## Crystals of three elements: calculated band gaps

Below are 13 crystals of three elements. Their band gaps come from HSE06 calculations carried out in the unnamed code. The structures used here had first been relaxed with PBEsol. The formula alone fixes the mean atomic mass, so this column is not a calculated result.

| crystal | structure | band gap (eV) | mean atomic mass (u) |
|---|---|---|---|
| Hf2TiO6 | C222 | 6.040 | 55.65 |
| ScTaO4 | P2/c | 5.834 | 48.32 |
| LiTaO3 | R-3c | 4.828 | 47.18 |
| CsLaS2 | R-3m | 3.345 | 83.98 |
| LiGaS2 | Amm2 | 3.068 | 35.20 |
| ZnCdO2 | R3m | 1.416 | 52.45 |
| WMoO6 | P4mm | 1.238 | 46.97 |
| AgBiSe2 | R-3m | 0.647 | 118.70 |
| Al9In3S14 | Pm | 0.000 | 39.85 |
| TiNiTe4 | P2/m | 0.000 | 102.83 |
| Mn2Co2N | Cmmm | 0.000 | 48.35 |
| NbNiGe2 | P4/nmm | 0.000 | 74.21 |
| Hf3VN4 | Pm-3m | 0.000 | 80.31 |

No clear link between band gap and mean atomic mass can be seen in these values. Averaged over the 5 crystals that contain oxygen, the band gap is 3.871 eV. For the remaining crystals the mean is 0.883 eV.